A look at outward shift of the neighbours, defect formation energy and maximum shift of a host atom in point defects in crystals that contain lithium

Calculations with PET-OMat-S+D3(BJ), run in UPET 0.3.1, supplied the outward shift of the neighbours, defect formation energy and maximum shift of a host atom of the 8 point defects in crystals that contain lithium collected in the table below.

| crystal | crystal structure | defect | mean outward shift of neighbours (Å) | defect formation energy (eV) | max. shift of a host atom (Å) |
|---|---|---|---|---|---|
| Li5TiP3 | C2/c | Li-on-Ti antisite, cell of 36 atoms | 0.15 | 3.363 | 0.168 |
| Li2S | Immm | Li vacancy, +3.6% biaxial strain in the (110) plane, cell of 23 atoms | 0.07 | 3.280 | 0.172 |
| Li7NbO6 | R3 | Li vacancy (site 3 of 3), cell of 27 atoms | 0.10 | 4.296 | 0.184 |
| LiAlS2 | P3m1 | Li vacancy, cell of 35 atoms | −0.19 | 3.349 | 0.204 |
| Li2TaNbO6 | R3 | Nb-on-Li antisite (site 1 of 2), cell of 40 atoms | −0.03 | 2.674 | 0.213 |
| Li5BrCl4 | I4/mmm | Li vacancy (next to 6 Cl), cell of 49 atoms | 0.07 | 2.969 | 0.276 |
| Li4CdP2 | R-3m | P-on-Cd antisite, cell of 28 atoms | −0.46 | 0.395 | 0.515 |
| LiH2N | I-4 | H vacancy (site 1 of 2), cell of 31 atoms | 0.03 | 2.555 | 0.580 |

At one end of the range stands the H vacancy in LiH2N, whose maximum shift of a host atom of 0.580 Å is the largest here. At the other end is the Li-on-Ti antisite in Li5TiP3, with 0.168 Å. Broadly speaking, a higher defect formation energy goes hand in hand with a smaller maximum shift of a host atom in this table. The comparison between the Li vacancy in Li7NbO6 and the Li-on-Ti antisite in Li5TiP3 breaks the pattern. The defect formation energy is 4.296 eV for the Li vacancy in Li7NbO6 and 3.363 eV for the Li-on-Ti antisite in Li5TiP3, but the maximum shift of a host atom of the Li vacancy in Li7NbO6, 0.184 Å, is larger than the 0.168 Å found for the Li-on-Ti antisite in Li5TiP3. All defects are taken as neutral, with energies given for atoms exchanged with the pure elements.